Below are the substitution energy, maximum atomic spin moment and gap between filled and empty levels for 7 point defects in crystals that contain molybdenum. I computed every value with r2SCAN+rVV10 in VASP.

```
crystal     crystal structure                      defect  substitution energy (eV)  max. spin moment of an atom (μB)  gap between filled and empty levels (eV)
Mo2Te2SeS                P3m1  Fe-doped, cell of 24 atoms                     1.780                              2.56                                       0.0
WMoTe4                     Cm  Cr-doped, cell of 36 atoms                     0.022                              2.53                                       0.4
MoS2                 P6_3/mmc  Co-doped, cell of 24 atoms                     3.960                              1.79                                       0.0
MoO3                   P2_1/m  Cd-doped, cell of 32 atoms                    10.272                              1.36                                       0.8
WMo3Te5S3                  Cm   F-doped, cell of 24 atoms                    -0.251                              0.84                                       0.2
MoTe2                P6_3/mmc  La-doped, cell of 24 atoms                     0.166                              0.61                                       0.0
WMo2Te4Se2               P3m1   P-doped, cell of 63 atoms                     0.502                              0.18                                       0.3
```

The maximum atomic spin moment of Fe-doped Mo2Te2SeS, 2.56 μB, is the largest maximum atomic spin moment here, while that of P-doped WMo2Te4Se2, 0.18 μB, is the smallest maximum atomic spin moment. In these crystals the maximum atomic spin moment and the substitution energy look unrelated. Defect energies are for neutral defects, with atoms exchanged with the pure elements.